Overview of refractive index at 589 nm with excitons and exciton binding energy in crystals that contain germanium

The values below are refractive index at 589 nm with excitons and exciton binding energy of 7 crystals that contain germanium, computed with G0W0+BSE as implemented in VASP. A prior relaxation with HSE06 provided the crystal structures for these calculations. The mean atomic mass is not a calculated result but follows from the formula.

```
crystal,"refractive index at 589 nm, with excitons",mean atomic mass (u),binding energy of the lowest direct exciton (eV)
GeS2 (P4_12_12),2.45,46,0.5
Zr2TiGeO8 (Cmm2),2.20,36,0.6
Zr2SiGeO8 (I-4m2),1.98,34,1.0
Li8GeSnO8 (Amm2),1.74,21,1.3
GeO2 (I-42d),1.65,35,1.2
GeO2 (P4_12_12),1.60,35,1.1
SiGeO4 (F-43m),1.43,27,1.7
```

Of all entries, GeS2 has the highest refractive index at 589 nm with excitons, 2.45, and SiGeO4 the lowest, 1.43. The refractive index at 589 nm with excitons generally runs against the exciton binding energy: a larger exciton binding energy mostly comes with a lower refractive index at 589 nm with excitons. Compare Li8GeSnO8 and GeO2 (P4_12_12): the exciton binding energy is 1.3 eV for Li8GeSnO8 and 1.1 eV for GeO2 (P4_12_12), yet the refractive index at 589 nm with excitons of Li8GeSnO8, 1.74, is higher than that of GeO2 (P4_12_12), 1.60.